# Table of electron affinity and band gap for films that contain potassium

For 6 films that contain potassium, the electron affinity and band gap were calculated with HSEsol, using VASP, and the results are collected in the table. Structural relaxation was not part of these runs. It had been done before, with PBEsol.

```
crystal          crystal structure                    film  electron affinity (eV)  band gap (eV)
CsKSe(110)            half-Heusler                  14.2 Å                    1.52           2.43
K4NiPtH4(110)               P4/mmm                   5.7 Å                    1.55           1.23
KBrO3(11-20)                   R3m                   5.9 Å                    1.71           6.06
KNaI2(11-20)                  R-3m                   4.7 Å                    1.77           4.61
K2In3I5(001)                     –  12 Å, K at the surface                    2.24           2.58
RbK2In3Te6(101)                  –   8 Å, K at the surface                    3.22           2.09
```

The band gap spans from 1.23 eV for K4NiPtH4(110) to 6.06 eV for KBrO3(11-20). Sorting by band gap does not put the electron affinity values into any recognisable order.